The following table contains elastic constant C12, minimum optical phonon frequency and elastic constant C11 for 11 crystals of space group P3m1. The values were calculated with UPET at the PET-MAD-S 1.6 level.

```json
[
  {"crystal": "GaInBi2", "C12 (GPa)": 27.63, "min. optical phonon at Γ (cm⁻¹)": 27, "C11 (GPa)": 63.5},
  {"crystal": "AlGa4InSb6", "C12 (GPa)": 31.26, "min. optical phonon at Γ (cm⁻¹)": 26, "C11 (GPa)": 88.2},
  {"crystal": "CdSnPbTe3", "C12 (GPa)": 32.30, "min. optical phonon at Γ (cm⁻¹)": 26, "C11 (GPa)": 60.9},
  {"crystal": "Ge7Pb", "C12 (GPa)": 35.10, "min. optical phonon at Γ (cm⁻¹)": 34, "C11 (GPa)": 94.9},
  {"crystal": "In2CS", "C12 (GPa)": 51.90, "min. optical phonon at Γ (cm⁻¹)": 72, "C11 (GPa)": 142.4},
  {"crystal": "YGa2InN4", "C12 (GPa)": 93.10, "min. optical phonon at Γ (cm⁻¹)": 52, "C11 (GPa)": 228.8},
  {"crystal": "Al6SbN5", "C12 (GPa)": 95.78, "min. optical phonon at Γ (cm⁻¹)": 38, "C11 (GPa)": 280.7},
  {"crystal": "YAl2Ga3N6", "C12 (GPa)": 105.82, "min. optical phonon at Γ (cm⁻¹)": 30, "C11 (GPa)": 308.3},
  {"crystal": "LaScAlN3", "C12 (GPa)": 122.56, "min. optical phonon at Γ (cm⁻¹)": 106, "C11 (GPa)": 268.9},
  {"crystal": "Zr2VCN2", "C12 (GPa)": 136.00, "min. optical phonon at Γ (cm⁻¹)": 130, "C11 (GPa)": 417.6},
  {"crystal": "TiMo3CN3", "C12 (GPa)": 157.94, "min. optical phonon at Γ (cm⁻¹)": 113, "C11 (GPa)": 429.9}
]
```

Crystals with a higher minimum optical phonon frequency tend to have a higher elastic constant C12 as well. This tendency is not followed by In2CS and YAl2Ga3N6. Although In2CS has the higher minimum optical phonon frequency (72 cm⁻¹ against 30 cm⁻¹), its elastic constant C12 is lower (51.90 GPa against 105.82 GPa). For the 3 crystals that contain carbon, the minimum optical phonon frequency averages 105 cm⁻¹, whereas the remaining crystals average 42 cm⁻¹.